Data on crystals of space group Pmm2: mean nearest-neighbour distance and density

The mean nearest-neighbour distance and density of the 10 crystals of space group Pmm2 in the following table are calculated values, obtained with revTPSS as implemented in VASP 6.6.1. The mean atomic mass listed in the table is not a result of the calculations but follows directly from the chemical formula.

| crystal | mean atomic mass (u) | mean nearest-neighbour distance (Å) | density (g/cm³) |
|---|---|---|---|
| CdHgTeSe | 130 | 2.73 | 6.7 |
| TaCd2SbAs4 | 103 | 2.56 | 6.1 |
| NbCd2SbAs4 | 92 | 2.57 | 5.4 |
| GaIn3As4 | 89 | 2.56 | 5.5 |
| Zn3BiP | 87 | 2.50 | 6.8 |
| VCd2SbAs4 | 87 | 2.50 | 5.4 |
| Nb3Al3Ru2 | 70 | 2.66 | 7.5 |
| HfNb7C2N6 | 59 | 2.22 | 8.7 |
| GaAl3As4 | 56 | 2.46 | 4.1 |
| GaB3As4 | 50 | 2.13 | 5.3 |

The mean atomic mass and the mean nearest-neighbour distance tend to rise together: where the mean atomic mass is higher, the mean nearest-neighbour distance is mostly larger too. This is not without exceptions. TaCd2SbAs4, whose mean atomic mass of 103 u is higher than that of Nb3Al3Ru2 (70 u), has a mean nearest-neighbour distance of 2.56 Å, which is smaller than the 2.66 Å of Nb3Al3Ru2. The mean nearest-neighbour distance is largest for CdHgTeSe, at 2.73 Å, and smallest for GaB3As4, at 2.13 Å.